Single layers: mean nearest-neighbour distance and band gap

The table lists mean nearest-neighbour distance and band gap for 15 single layers. All values were calculated with r2SCAN in the unnamed plane-wave code.

| crystal | mean nearest-neighbour distance (Å) | band gap (eV) |
|---|---|---|
| ZrPI | 2.7162 | 2.05 |
| TaS2 | 2.4728 | 0.00 |
| Bi5SbSe9 | 2.8712 | 0.97 |
| Nb2InTlSe4S4 | 2.4708 | 0.00 |
| Bi2Sb4Te5Se4 | 2.8950 | 0.80 |
| Al4TeSeS2 | 2.3805 | 1.90 |
| ZrPtSn2Te2Se4S2 | 2.5738 | 0.49 |
| MgZrP2S6 | 2.1860 | 0.00 |
| NbS2 | 2.4802 | 0.00 |
| Pb2SeSO6 | 1.7552 | 4.11 |
| In3BiTe4Se2 | 2.8289 | 0.72 |
| Ge4Te3Se4S | 2.5533 | 0.00 |
| TaSn2SeS5 | 2.4914 | 0.00 |
| TaSnS4 | 2.4888 | 0.00 |
| Sc3GaTe5Se | 2.7675 | 0.00 |

No clear link between mean nearest-neighbour distance and band gap appears here.